Calculated mean nearest-neighbour distance, formation energy and density of crystals that contain germanium

The table below lists the mean nearest-neighbour distance, formation energy and density of 17 crystals that contain germanium, calculated with SevenNet-0 in SevenNet. The mean atomic mass is included for comparison. It follows from the formula and was not calculated.

| crystal | mean atomic mass (u) | mean nearest-neighbour distance (Å) | formation energy (eV/atom) | density (g/cm³) |
|---|---|---|---|---|
| PdPt5SiGe2 (Amm2) | 139.5 | 2.5002 | −0.51 | 14.88 |
| Zr2TaGe2 (P4/mbm) | 101.7 | 2.6826 | −0.68 | 9.07 |
| Ge4Te3Se (Pm-3m) | 94.0 | 2.9688 | −0.12 | 5.97 |
| SiGeSn2 (R3m) | 84.5 | 2.5397 | 0.10 | 4.89 |
| Si2Ge3Sn3 (P3m1) | 78.8 | 2.5619 | 0.09 | 4.78 |
| TiTaSi2Ge2 (C2) | 71.7 | 2.6131 | −0.44 | 7.72 |
| GeSn3O8 (Pmm2) | 46.4 | 2.0015 | −1.65 | 6.48 |
| Si2Ge (C2/m) | 42.9 | 2.3836 | −0.01 | 3.34 |
| GeC (P3m1) | 42.3 | 1.9914 | 0.41 | 5.77 |
| CaBe2Ge2 (P4/nmm) | 40.7 | 2.5182 | −0.29 | 4.19 |
| Si3Ge2C (P3m1) | 40.3 | 2.1526 | 0.26 | 3.89 |
| ZrGeO4 (I4_1/a) | 38.0 | 1.8565 | −2.54 | 5.81 |
| Si2GeP4 (P2_1/m) | 36.1 | 2.2570 | 0.04 | 2.67 |
| SiGeO4 (P6_3mc) | 27.5 | 1.6322 | −2.19 | 2.38 |
| SiGeO4 (Pnc2) | 27.5 | 1.7987 | −2.08 | 5.27 |
| Si3GeO8 (Fmm2) | 23.7 | 1.6245 | −2.51 | 2.11 |
| Li8SiGeO8 (Amm2) | 15.8 | 1.8286 | −2.20 | 2.72 |

In general, the mean nearest-neighbour distance tends to be larger where the mean atomic mass is higher, though not in every case. Not every pair follows the pattern. For PdPt5SiGe2 and TiTaSi2Ge2, the mean atomic masses are 139.5 u and 71.7 u, so PdPt5SiGe2 has the higher mean atomic mass, yet the mean nearest-neighbour distances are 2.5002 Å and 2.6131 Å, and the mean nearest-neighbour distance of PdPt5SiGe2 is the smaller one. The mean nearest-neighbour distance is largest for Ge4Te3Se and smallest for Si3GeO8, with values of 2.9688 Å and 1.6245 Å.